Below are 11 copper-doped crystals that contain antimony. For each one, the table shows the change in volume per atom and distance to the site's neighbours that come out of our PBEsol calculations in the unnamed plane-wave code.

| crystal | crystal structure | defect | change in volume (%) | mean distance to neighbours (Å) |
|---|---|---|---|---|
| Sb | R-3m | Cu-doped, cell of 32 atoms | −2.60 | 2.826 |
| GaSb | zinc blende | Cu-doped, cell of 32 atoms | −1.87 | 2.495 |
| NaCdSb | Pnma | Cu-doped, cell of 24 atoms | −3.03 | 2.695 |
| Zr3Ni3Sb4 | I-43d | Cu-doped, cell of 40 atoms | 0.40 | 2.681 |
| FeSb3 | Im-3 | Cu-doped, cell of 32 atoms | 0.36 | 2.609 |
| InCdSbS | R3m | Cu-doped, cell of 28 atoms | −3.32 | 2.422 |
| La2AgAuSb4 | P-4m2 | Cu-doped, cell of 32 atoms | −0.64 | 3.104 |
| NaFe4Sb12 | Im-3 | Cu-doped, cell of 34 atoms | 0.40 | 2.624 |
| Mg2InSbN4 | Pmn2_1 | Cu-doped, cell of 32 atoms | −0.56 | 2.033 |
| Zr2InPd2Sb | I-42d | Cu-doped, cell of 24 atoms | −0.80 | 2.696 |
| Mg3Sb2 | P-3m1 | Cu-doped, −1.5% biaxial strain in the (0001) plane, cell of 45 atoms | −0.04 | 2.694 |

- We find no clear link between distance to the site's neighbours and change in volume per atom across this table.
- If we scan the distance to the site's neighbours column, Cu-doped La2AgAuSb4 comes out on top and Cu-doped Mg2InSbN4 ends up at the bottom.
- For Cu-doped NaCdSb we find a distance to the site's neighbours of 2.695 Å and a change in volume per atom of −3.03 %. For Cu-doped Mg3Sb2 the distance to the site's neighbours is about the same, 2.694 Å, but the change in volume per atom is clearly different, −0.04 %.